# Density, mean nearest-neighbour distance and Fermi velocity for a set of crystals that contain tungsten

Listed here are 11 crystals that contain tungsten with their density, mean nearest-neighbour distance and Fermi velocity, calculated with r2SCAN in GPAW.

| crystal | structure | density (g/cm³) | mean nearest-neighbour distance (Å) | mean Fermi velocity (×10⁵ m/s) |
|---|---|---|---|---|
| TaW | R-3m | 17.37 | 2.8343 | 5.199 |
| NbW | R-3m | 13.23 | 2.8042 | 5.103 |
| Ta2OsW | Heusler | 18.65 | 2.7711 | 4.654 |
| TaW2Mo | Pmmm | 16.40 | 2.7600 | 7.680 |
| WMo | R-3m | 14.30 | 2.7156 | 7.030 |
| WAs | wurtzite | 12.25 | 2.5133 | 3.705 |
| WSe3 | ReO3 type | 5.89 | 2.4562 | 5.926 |
| WP | wurtzite | 10.87 | 2.3823 | 4.618 |
| ZrWC | P3m1 | 11.05 | 2.1924 | 2.189 |
| WMoN2 | P-6m2 | 12.60 | 2.1693 | 6.278 |
| VWN2 | Imm2 | 11.61 | 2.1121 | 3.958 |

The largest mean nearest-neighbour distance in the table is that of TaW, 2.8343 Å. The smallest is that of VWN2, 2.1121 Å. Where the density is higher, the mean nearest-neighbour distance is usually larger too. WMoN2 and WSe3 go against this tendency. The density of WMoN2 is higher (12.60 g/cm³ against 5.89 g/cm³), yet its mean nearest-neighbour distance is smaller (2.1693 Å against 2.4562 Å).